# Density of states near the Fermi level and volume per atom of crystals that contain germanium

The values of density of states near the Fermi level and volume per atom in this table are calculated, not measured. They come from r2SCAN runs in VASP for 14 crystals that contain germanium.

| crystal | DOS within 0.2 eV of the Fermi level (states/eV per atom) | volume per atom (Å³) |
|---|---|---|
| CoPtSiGe (Pmc2_1) | 0.201 | 13.9 |
| NiIr3Si3Ge (Pm) | 0.240 | 14.1 |
| NiPdSiGe (Pmc2_1) | 0.242 | 14.0 |
| Pt6Si2Ge (Fmmm) | 0.248 | 15.9 |
| Ni3IrSiGe3 (Pm) | 0.282 | 13.6 |
| TaMo2Si5Ge (Cm) | 0.289 | 14.0 |
| Nb2VSi5Ge (I4mm) | 0.324 | 14.3 |
| HfTiSiGe (P2_1/m) | 0.367 | 16.4 |
| ZrTiSiGe (Pmm2) | 0.435 | 17.1 |
| Ti3NbSi2Ge2 (Pmm2) | 0.466 | 15.7 |
| GeSb (CsCl type) | 0.503 | 22.7 |
| Nb2GeAs (P6_3/mmc) | 0.525 | 18.1 |
| NbGeSnC (Pmm2) | 0.540 | 19.7 |
| W2SiGe (Cmmm) | 0.621 | 14.9 |

In this table, the density of states near the Fermi level tends to be higher where the volume per atom is larger. Compare ZrTiSiGe with W2SiGe. The volume per atom of ZrTiSiGe is larger, at 17.1 Å³ versus 14.9 Å³. Its density of states near the Fermi level, at 0.435 states/eV per atom versus 0.621 states/eV per atom, is lower all the same.

The 11 crystals that contain silicon have a mean density of states near the Fermi level of 0.338 states/eV per atom. The others have a mean of 0.523 states/eV per atom. W2SiGe has the highest density of states near the Fermi level in the table, at 0.621 states/eV per atom. CoPtSiGe has the lowest, at 0.201 states/eV per atom. Pt6Si2Ge and Ti3NbSi2Ge2 have nearly the same volume per atom, at 15.9 Å³ and 15.7 Å³. Their density of states near the Fermi level differs clearly, at 0.248 states/eV per atom and 0.466 states/eV per atom.